### Table of density and effective electron mass for crystals that contain aluminium

The table below gives the density and effective electron mass of 12 crystals that contain aluminium, all calculated with r2SCAN in VASP.

```
crystal      structure  density (g/cm³)  electron mass (mₑ)
LuTa2AlO8           P2             8.53               2.474
SrHfAl2O6        I-42m             6.85               1.124
La2Y2Al2O9        P3m1             5.56               0.729
AlGaCu2O4        P-3m1             5.73               0.562
Y2AlInN4          Pmm2             6.15               0.466
Sc5AlInN7           Cm             4.91               0.427
Hf2Al3C2N3        Imm2             8.15               0.370
Al2Sn2O7          C2/m             4.76               0.331
KNaAlGaTe4        I222             4.47               0.309
Al3GaIn6P10         C2             4.07               0.161
AlGa6InSb8       F-43m             5.36               0.027
AlIn4Sb5            Cm             5.35               0.025
```

No crystal in the table exceeds the density of LuTa2AlO8, which is 8.53 g/cm³, and none falls below that of Al3GaIn6P10, which is 4.07 g/cm³. As a rule, though not without exceptions, the crystals whose density is higher also have the larger effective electron mass. Compared with La2Y2Al2O9, Hf2Al3C2N3 has the higher density (8.15 g/cm³ against 5.56 g/cm³) and yet the smaller effective electron mass (0.370 mₑ against 0.729 mₑ). A mean density of 4.91 g/cm³ is found for the 4 crystals that contain gallium, and one of 6.28 g/cm³ for the remainder.